The following table holds calculated formation energy and mean nearest-neighbour distance for 9 crystals of space group Cm that contain carbon. The calculations used MACE-MPA-0+D3(BJ) and were run in MACE.

```
crystal,formation energy (eV/atom),mean nearest-neighbour distance (Å)
La4C4S3O,-1.3326,2.157
La4C4SO3,-1.7411,2.024
SiGe2Sn3C6,0.4883,1.982
HfSiC2,-0.0266,1.963
Si7SnC8,-0.1556,1.895
Na3LiC2O6,-1.9323,1.628
KLaC2O6,-2.3499,1.550
Na2LiC3N3O3,-1.1172,1.487
NaLi2C3N3O3,-1.1250,1.459
```

In this table, the formation energy and the mean nearest-neighbour distance are not related in any clear way. No crystal here exceeds SiGe2Sn3C6 in formation energy, and none falls below KLaC2O6. A mean formation energy of -1.5997 eV/atom is found for the 6 crystals that contain oxygen, compared with 0.1020 eV/atom for the rest.